Here is what I got for 7 sheets that contain tellurium. The table lists their electron affinity and ionisation energy, all calculated with rSCAN in VASP. All geometries had been relaxed with PBE+D3(BJ) before I ran these calculations.

| crystal | form | electron affinity (eV) | ionisation energy (eV) |
|---|---|---|---|
| Sb2Te3 | single layer | 4.10 | 5.05 |
| MnBi2Te4 | single layer | 3.97 | 5.00 |
| Bi2Te3 | turned 180°, Te over Te | 4.28 | 5.36 |
| BiSbTe2Se | single layer | 4.32 | 5.31 |
| CuTeBr | single layer | 4.38 | 5.24 |
| Bi2Te2Se | parallel, Te over Te | 4.46 | 5.40 |
| Bi4Te2Se3S | 2 layers | 4.86 | 5.47 |

The ionisation energy and the electron affinity follow each other fairly well: a higher ionisation energy mostly means a larger electron affinity, with some exceptions. It doesn't hold for every pair. For Bi2Te3 I get an ionisation energy of 5.36 eV and an electron affinity of 4.28 eV, for CuTeBr an ionisation energy of 5.24 eV and an electron affinity of 4.38 eV, so Bi2Te3 has the higher ionisation energy but its electron affinity is smaller. The electron affinity ranges from 3.97 eV for MnBi2Te4 up to 4.86 eV for Bi4Te2Se3S.